For 13 crystals of three elements, the bulk modulus, transverse speed of sound and volume per atom were computed at the PET-OMat-S level in UPET and are listed here.

| crystal | structure | bulk modulus (GPa) | transverse speed of sound (km/s) | volume per atom (Å³) |
|---|---|---|---|---|
| ScTiN2 | P-3m1 | 227.5 | 5.9 | 10.49 |
| Al2PN | Ima2 | 110.8 | 4.8 | 15.23 |
| CrMo2N3 | Cmc2_1 | 290.7 | 4.6 | 9.54 |
| NbAl6W | C2/m | 133.3 | 3.9 | 15.57 |
| CdAl2O4 | spinel | 179.3 | 3.8 | 10.88 |
| Co2Si3Ge | Pn-3m | 156.4 | 3.4 | 13.48 |
| Al2Ni2Cu3 | R3m | 134.2 | 2.7 | 12.36 |
| TaNb2P3 | C2/m | 164.5 | 2.6 | 16.26 |
| MgZnSe2 | I-42d | 50.0 | 2.3 | 25.27 |
| NbV2Ga | Ama2 | 152.1 | 2.1 | 15.07 |
| KMnAs | P4/nmm | 7.4 | 1.8 | 23.96 |
| La2CdCu | P4/mmm | 45.7 | 1.7 | 27.40 |
| NiCuPt | half-Heusler | 149.1 | 0.6 | 14.79 |

The largest volume per atom in the table was found for La2CdCu, at 27.40 Å³. The smallest volume per atom was that of CrMo2N3, at 9.54 Å³. In most cases, the crystals with the higher bulk modulus showed the smaller volume per atom.

Comparing TaNb2P3 with Al2Ni2Cu3 gave an exception. TaNb2P3 had a higher bulk modulus, 164.5 GPa against 134.2 GPa, and still a volume per atom that was larger, 16.26 Å³ against 12.36 Å³. The mean volume per atom was 11.75 Å³ among the 3 crystals that contain nitrogen and 17.50 Å³ among the rest.